**Results for crystals that contain sulfur: band gaps**

For 12 crystals that contain sulfur, the band gaps were calculated with PBE, using FLEUR MaX-R8.1. The results are given in the table below. The crystal structures had been relaxed with PBEsol before these calculations. The mean atomic mass is not a result of the calculations, but follows directly from the formula.

| crystal | mean atomic mass (u) | band gap (eV) |
|---|---|---|
| PbSnS2 (R-3m) | 98 | 0.000 |
| Sb3Se2S (P-3m1) | 93 | 0.000 |
| CsLaS2 (R-3m) | 84 | 2.466 |
| Cd2SeS (R3m) | 84 | 0.723 |
| ZnCd3Se2S2 (Cmm2) | 78 | 0.952 |
| CdS (rock salt) | 72 | 0.254 |
| In2CdS4 (spinel) | 67 | 1.297 |
| BaCaS2 (R-3m) | 60 | 2.043 |
| Ga2S3 (R-3c) | 47 | 0.652 |
| CrFeNi4S8 (F-43m) | 43 | 0.000 |
| TiS (WC type) | 40 | 0.000 |
| Li2TiNiS4 (P2/m) | 31 | 0.000 |

In this set of crystals, the mean atomic mass does not follow the band gap in any recognizable way.